Calculated values of band gaps for crystals that contain nitrogen

For 15 crystals that contain nitrogen, the table gives the band gaps. The values come from calculations with rev-vdW-DF2, carried out in CP2K. The crystal structures had been relaxed beforehand with a different method, PBE. The column of mean atomic masses is taken from the formulas rather than computed.

| crystal | structure | band gap (eV) | mean atomic mass (u) |
|---|---|---|---|
| Si3N4 | P6_3/m | 4.2 | 20 |
| HfNbCN | P4/mmm | 0.0 | 74 |
| Ge3Sn3N8 | R3 | 0.5 | 49 |
| Hf3Ti2N5 | R-3m | 0.0 | 70 |
| AlBN2 | R3m | 3.0 | 16 |
| Al6PN5 | Cm | 0.7 | 22 |
| Nb5N6 | P6_3/mcm | 0.0 | 50 |
| ScAl3Ga2B2N8 | Cm | 3.1 | 25 |
| Hf2Ti2CN3 | R-3m | 0.0 | 63 |
| Al2InN3 | Immm | 2.3 | 35 |
| AlBPN | P3m1 | 1.4 | 21 |
| Ga2InN3 | Imm2 | 0.5 | 49 |
| W5N6 | P6_3/mcm | 0.0 | 91 |
| Y2Sc2InN5 | I4/mmm | 0.3 | 45 |
| ScAlInN3 | P-3m1 | 1.0 | 38 |

The mean atomic mass and the band gap broadly run in opposite directions. The tendency does not hold for ScAl3Ga2B2N8 and AlBPN. Although the mean atomic mass is higher for ScAl3Ga2B2N8, at 25 u compared with 21 u, its band gap of 3.1 eV is larger than the 1.4 eV of AlBPN. A mean band gap of 2.5 eV holds for the 3 crystals that contain boron. The rest have a mean of 0.8 eV.